## Films with (100) faces: minimum direct gap, ionisation energy and electron affinity

We calculated the minimum direct gap, ionisation energy and electron affinity of 10 films with (100) faces with PBE0@PBE, using GPAW. The results are given in the table. Before these calculations, the structures were relaxed with r2SCAN.

| crystal | crystal structure | film | minimum direct gap (eV) | ionisation energy (eV) | electron affinity (eV) |
|---|---|---|---|---|---|
| SiO2(100) | C222_1 | 13.0 Å | 4.747 | 8.58 | 3.8 |
| KHF2(100) | I4/mcm | 8.4 Å | 9.672 | 10.40 | 0.7 |
| ZnCdTe2(100) | Pmn2_1 | 6.8 Å | 3.389 | 6.33 | 2.9 |
| CsCSN(100) | Pnma | 11.9 Å | 5.893 | 6.65 | 0.8 |
| Al2GaInN4(100) | I-4 | 4.5 Å | 2.539 | 5.48 | 3.0 |
| BaZrO3(100) | I4/mcm | 6.0 Å | 5.675 | 6.28 | 0.7 |
| GeO2(100) | rutile | 8.9 Å | 4.801 | 10.19 | 5.4 |
| Si5Ge(100) | Imm2 | 3.9 Å, H-capped | 3.574 | 5.84 | 2.3 |
| InI(100) | Cmcm | 4.7 Å | 3.368 | 6.14 | 2.8 |
| CaSO4(100) | Cmcm | 3.5 Å | 7.610 | 8.85 | 1.2 |

The minimum direct gap and the ionisation energy tend to rise together. CsCSN(100) and GeO2(100) go against this tendency. The minimum direct gap of CsCSN(100) is larger (5.893 eV against 4.801 eV), yet its ionisation energy is lower (6.65 eV against 10.19 eV). The minimum direct gap ranges from 2.539 eV for Al2GaInN4(100) to 9.672 eV for KHF2(100).